Minimum direct gaps in a set of crystals that contain oxygen

Below are the minimum direct gaps of 20 crystals that contain oxygen. They were calculated with PBE. The program was FLEUR MaX-R8.1. Before these calculations, the structures were relaxed with another method. That method was r2SCAN. The mean atomic mass is not a result of the calculations. It follows from the formula of each crystal.

| crystal | structure | mean atomic mass (u) | minimum direct gap (eV) |
|---|---|---|---|
| LaLu2YO6 | Pm | 67.4 | 3.56 |
| CaZrAl2O6 | R32 | 28.1 | 3.75 |
| HfO2 | P2_1/c | 70.2 | 4.20 |
| CaTiMoO6 | P312 | 31.1 | 2.84 |
| YNbO4 | P-4m2 | 41.0 | 2.12 |
| AlBiO3 | P6_3/mmc | 56.8 | 1.62 |
| Al2O3 | C2/m | 20.4 | 5.04 |
| Mg6WTeO12 | R-3 | 32.5 | 3.56 |
| LaLuO3 | R-3c | 72.4 | 3.93 |
| Al2O3 | R-3c | 20.4 | 6.27 |
| CaHfAl2O6 | R32 | 36.9 | 4.03 |
| Sr2ZrPbO6 | Fm-3m | 57.0 | 2.75 |
| HfSnO4 | I4_1/amd | 60.2 | 2.62 |
| SnO2 | fluorite | 50.2 | 1.61 |
| Li3AuO | Pm-3m | 46.8 | 0.90 |
| LaScO3 | P3m1 | 46.4 | 3.75 |
| HfTiO4 | I4_1/amd | 48.4 | 3.60 |
| Cu2O | Pn-3m | 47.7 | 0.54 |
| SrHf2PbO6 | P4/mmm | 74.8 | 3.33 |
| ZrHfO4 | Cmmm | 55.6 | 3.66 |

Knowing the mean atomic mass of a crystal here says little about its minimum direct gap. In mean atomic mass, HfTiO4 and Cu2O hardly differ (48.4 u and 47.7 u). In minimum direct gap they differ clearly (3.60 eV and 0.54 eV). These results say nothing about whether each crystal can be made. Some are known only from calculations.